For 9 crystals of space group R3m that contain sulfur I have computed the band gaps with PBE, using FLEUR. The results are collected in the table below. The crystal structures used here had previously been relaxed with PBE+D3(BJ). The mean atomic mass in the table is not a result of the calculations. It follows directly from the chemical formula.

```
crystal	band gap (eV)	mean atomic mass (u)
WTeS	0.52	114
Bi2Sb2Se3S3	0.32	99
ReSeS	0.00	99
Sb2TeSeS	0.54	96
NbTeS	0.00	84
InS	0.74	73
MoSeS	0.68	69
GaInS2	0.94	62
MoS2	0.76	53
```

A higher mean atomic mass goes, in most cases, with a smaller band gap. Consider WTeS and NbTeS. The mean atomic mass is 114 u for WTeS and 84 u for NbTeS, so WTeS has the higher mean atomic mass. Its band gap, however, is larger: 0.52 eV, as against 0.00 eV.